For 12 films that contain nitrogen, the band gap, mean nearest-neighbour distance and ionisation energy were calculated with PBEsol using GPAW, and the results are collected below.

| crystal | crystal structure | film | band gap (eV) | mean nearest-neighbour distance (Å) | ionisation energy (eV) |
|---|---|---|---|---|---|
| BN(10-10) | wurtzite | 8.8 Å | 3.693 | 1.4962 | 6.4 |
| NaNO2(100) | Imm2 | 7.1 Å | 2.402 | 1.5358 | 5.5 |
| SiN2(001) | Pa-3 | 11.1 Å | 3.269 | 1.5940 | 5.9 |
| TiSiN2O(010) | Cc | 11.6 Å | 1.864 | 1.7046 | 5.2 |
| ZnSiN2(11-20) | R3m | 6.1 Å | 1.473 | 1.7528 | 5.7 |
| AlN(110) | zinc blende | 20.1 Å | 2.667 | 1.8782 | 5.7 |
| NaGeNO(100) | Pca2_1 | 14.0 Å | 2.345 | 1.8983 | 5.6 |
| MgGeN2(11-20) | R-3m | 5.9 Å | 0.847 | 1.9460 | 4.6 |
| ZnSnN2(11-20) | P3m1 | 6.8 Å | 0.186 | 1.9730 | 5.3 |
| ScInN2(10-10) | R-3m | 3.8 Å | 0.419 | 2.1236 | 4.4 |
| Sc2InN3(110) | I4/mmm | 4.5 Å | 1.036 | 2.1566 | 4.1 |
| In2PN(11-20) | P3m1 | 5.7 Å | 0.598 | 2.2079 | 5.2 |

BN(10-10) has the largest band gap in the table, at 3.693 eV, and ZnSnN2(11-20) the smallest, at 0.186 eV. The band gap mostly falls as the mean nearest-neighbour distance rises.

AlN(110) does not fit this tendency. Its mean nearest-neighbour distance is larger than that of TiSiN2O(010) (1.8782 Å against 1.7046 Å), yet its band gap is larger (2.667 eV against 1.864 eV). The 3 crystals that contain indium have a mean band gap of 0.684 eV, the others one of 2.083 eV.